Here we compare 9 point defects in crystals that contain selenium. For each, the table gives the change in volume per atom and distance to the site's neighbours. These were calculated with vdW-DF3-opt2, using Quantum ESPRESSO.

```
crystal	crystal structure	defect	change in volume (%)	mean distance to neighbours (Å)
Ge8Se7S	Pm	I-doped, cell of 32 atoms	0.86	3.00
Bi4As2Se3	P-3m1	Ge-doped, cell of 36 atoms	-0.90	2.96
InSe	R3m	Ga-doped, cell of 28 atoms	-0.61	2.68
Zn5Cd2Se2S5	R3m	25% Sb	1.24	2.68
MoSe2	P6_3/mmc	Sc-doped, cell of 24 atoms	1.51	2.61
AlCuSe2	I-42d	10% Ag	1.27	2.60
GaCuSe2	I-42d	25% Pt	1.87	2.46
PbSe2	I4/mcm	As-doped, cell of 24 atoms	-0.29	2.43
GaSe	P-6m2	Cu-doped, cell of 32 atoms	-1.75	2.35
```

There is no clear tendency linking the change in volume per atom to the distance to the site's neighbours here. Of all crystals in the table, GaCuSe2 with 25% Pt has the largest change in volume per atom, at 1.87 %. The smallest change in volume per atom belongs to Cu-doped GaSe, at -1.75 %.